## Density and mean nearest-neighbour distance, computed for crystals of space group Cm that contain carbon

Below you'll find the density and mean nearest-neighbour distance of 18 crystals of space group Cm that contain carbon. Everything was calculated in VASP at the r2SCAN level. The mean atomic mass is fixed by the formula alone and isn't an output of the calculations.

```
crystal        density (g/cm³)  mean nearest-neighbour distance (Å)  mean atomic mass (u)
Ta2W4CN5                15.572                                2.191                    98
Ta2NbW3C6               13.588                                2.209                    90
HfTa2NbC4               12.354                                2.239                    85
Nb3W3C5                 11.492                                2.113                    81
WMo2C3                  10.951                                2.194                    69
TiTa3Nb2C3              10.876                                2.168                    90
Ta2Nb4C3                10.129                                2.192                    86
Zr2HfMoC4                8.181                                2.260                    63
Si3Pb5C2                 8.026                                2.355                   114
SiSnPbC                  6.802                                2.263                    92
Si3GeSn3Pb2C3            6.205                                2.174                    80
Si2SnC2                  4.590                                1.932                    40
Si5Ge2SnC4               4.357                                2.020                    38
Si4SnC5                  4.274                                1.904                    29
Si2GeC                   3.919                                2.028                    35
Si8Ge3C5                 3.805                                1.988                    31
Si7Sn2C                  3.680                                2.236                    45
Si4SnC                   3.427                                2.129                    41
```

Roughly speaking, crystals with a larger mean nearest-neighbour distance tend to have a higher mean atomic mass too. It doesn't hold for Zr2HfMoC4 compared with TiTa3Nb2C3. Its mean nearest-neighbour distance is larger (2.260 Å against 2.168 Å), yet its mean atomic mass, at 63 u, is lower than that of TiTa3Nb2C3, at 90 u. There's a further exception with Ta2W4CN5 and HfTa2NbC4. The mean nearest-neighbour distance of HfTa2NbC4 (2.239 Å) is larger than that of Ta2W4CN5 (2.191 Å), and yet the mean atomic mass of HfTa2NbC4, 85 u, is lower than that of Ta2W4CN5, 98 u. The range of mean nearest-neighbour distance runs from 1.904 Å for Si4SnC5 up to 2.355 Å for Si3Pb5C2. Nb3W3C5 and Si4SnC have nearly the same mean nearest-neighbour distance, 2.113 Å and 2.129 Å, but their mean atomic mass differs clearly: 81 u against 41 u.